## Crystals that contain tin, calculated effective hole mass and mean nearest-neighbour distance

All values in this table were calculated with PBE, using VASP. It covers the effective hole mass and mean nearest-neighbour distance of 10 crystals that contain tin.

| crystal | structure | hole mass (mₑ) | mean nearest-neighbour distance (Å) |
|---|---|---|---|
| Ge3SnBi4O14 | R-3m | 2.47 | 2.04 |
| Hf2Si4GeSnO16 | P-4m2 | 2.20 | 1.72 |
| Zr2GeSnO8 | I-42m | 2.16 | 1.97 |
| HfSnSO3 | Cm | 1.67 | 2.14 |
| BaSn2PbO6 | Amm2 | 1.58 | 2.20 |
| Ge3SnO8 | Immm | 1.38 | 1.92 |
| Si6GeSnO16 | C2/m | 1.34 | 1.81 |
| HfTi2Ni3Sn3 | Imm2 | 0.81 | 2.57 |
| Si7SnC8 | Cm | 0.68 | 1.90 |
| Ge3Sn3P6N2 | P-6 | 0.25 | 2.16 |

Across these crystals, the effective hole mass gave no useful indication of the mean nearest-neighbour distance. The mean nearest-neighbour distance was largest for HfTi2Ni3Sn3 (2.57 Å) and smallest for Hf2Si4GeSnO16 (1.72 Å).

The results said nothing about whether all of these crystals could be made. Several were purely hypothetical.